**Debye temperature, density and bulk modulus across crystals that contain strontium**

For 9 crystals that contain strontium I calculated the Debye temperature, density and bulk modulus with PET-OMAD-S, using UPET, and collected the results in the table below.

```
crystal,structure,elastic Debye temperature (K),density (g/cm³),bulk modulus (GPa)
SrLi,CsCl type,187.4,2.2,12.15
Sr2WMoO8,I-4,324.9,5.6,69.49
BaSrO2,P-3m1,306.5,5.8,77.61
Ba2SrAl3Ge3H3,R3,335.5,4.6,47.92
Sr3PbSe4,Pm-3m,228.9,5.5,43.76
SrGa3Pt,I4mm,229.9,8.1,73.14
BaSrCa2Sn2,Pmn2_1,204.9,4.3,28.12
SrZrO3,cubic perovskite,559.0,5.4,157.14
Sr3CaBr2N2,Pm,308.4,4.5,48.98
```

Density and bulk modulus broadly move in the same direction in this set: a higher density tends to come with a higher bulk modulus. Sr2WMoO8 and SrZrO3 go against the trend. The density is higher for Sr2WMoO8 (5.6 g/cm³ versus 5.4 g/cm³), but the bulk modulus of Sr2WMoO8 (69.49 GPa) is lower than that of SrZrO3 (157.14 GPa). Averaged over the 3 crystals that contain oxygen, the bulk modulus comes to 101.41 GPa, compared with 42.34 GPa for the remaining ones.